Using VASP 6.6.1 and LDA, we calculated the volume per atom and basal-plane Drude plasma energy of 6 crystals of space group I4/mmm, and the table that follows lists them for each crystal.

| crystal | volume per atom (Å³) | basal-plane Drude plasma energy (eV) |
|---|---|---|
| WSi2 | 13.24 | 2.616 |
| NbW2 | 16.00 | 7.525 |
| TaW2 | 15.94 | 7.390 |
| HfH2 | 8.29 | 4.066 |
| In | 24.71 | 10.736 |
| MoSi2 | 13.14 | 2.224 |

If you plot the basal-plane Drude plasma energy against the volume per atom, most points follow a rising trend, so a larger volume per atom usually means a higher basal-plane Drude plasma energy. Not every pair follows the trend. Compare WSi2 and HfH2: the volume per atom is 13.24 Å³ for WSi2 and 8.29 Å³ for HfH2, while the basal-plane Drude plasma energy is 2.616 eV and 4.066 eV, so here the basal-plane Drude plasma energy is lower for the crystal whose volume per atom is larger. The basal-plane Drude plasma energy is highest for In, at 10.736 eV, and lowest for MoSi2, at 2.224 eV.